# Calculated ionisation energy and surface energy of films that contain hydrogen

Listed below are the ionisation energy and surface energy of 10 films that contain hydrogen, as obtained from calculations at the PBE level with ABINIT.

| crystal | crystal structure | film | ionisation energy (eV) | surface energy (J/m²) |
|---|---|---|---|---|
| LiH(110) | rock salt | 14.2 Å | 4.393 | 0.73 |
| AlH3(11-20) | R-3c | 9.0 Å | 6.612 | 0.57 |
| CaH2(010) | Pnma | 3.6 Å | 5.452 | 0.54 |
| CaHCl(11-20) | P6_3/mmc | 7.7 Å | 5.059 | 0.47 |
| BaHCl(100) | P4/nmm | 6.6 Å | 4.581 | 0.43 |
| SrH2(111) | fluorite | 16.9 Å | 3.993 | 0.30 |
| Li2PdH4(101) | I4/mmm | 14.7 Å | 5.434 | 0.19 |
| Cs3HBr2(11-20) | P-6m2 | 9.8 Å | 3.812 | 0.12 |
| RbH(001) | rock salt | 9.0 Å | 3.492 | 0.11 |
| KBH4(001) | F-43m | 10.0 Å | 6.681 | 0.10 |

For the crystals listed, ionisation energy and surface energy appear to be unrelated, at least in any clear way. Of all entries, KBH4(001) has the highest ionisation energy and RbH(001) the lowest ionisation energy, at 6.681 eV and 3.492 eV respectively.